The table lists band gaps for 10 crystals of space group P1, calculated with PBEsol in CP2K. The crystal structures were relaxed beforehand with r2SCAN. Mean atomic masses are taken from the formulas, not from the calculations.

```
crystal       band gap (eV)  mean atomic mass (u)
NiPd5Sn8                0.0                 110.0
CdHg5Te6                0.6                 156.7
CdHg5S6                 1.2                 109.0
TaNb5O15                2.6                  42.2
Sr4Ca2Li3Pt3            0.0                  86.4
Zr3HfO8                 3.8                  48.3
CdHg5Se6                0.8                 132.4
ZrSi3Ge2O12             4.4                  28.5
Li4AlGa3O8              3.6                  24.5
Rb2Au2ICl5              0.6                  86.9
```

The series CdHg5S6 1.2 eV, CdHg5Se6 0.8 eV, CdHg5Te6 0.6 eV shows the band gap falling at each step as the varied element moves down its group. A higher mean atomic mass mostly goes with a smaller band gap in this set. Against the trend, CdHg5Se6, although its mean atomic mass (132.4 u) is higher than that of Sr4Ca2Li3Pt3 (86.4 u), has a band gap of 0.8 eV, which is larger than the 0.0 eV of Sr4Ca2Li3Pt3. Among the 4 crystals that contain oxygen, the band gap averages 3.6 eV. The other crystals average 0.5 eV.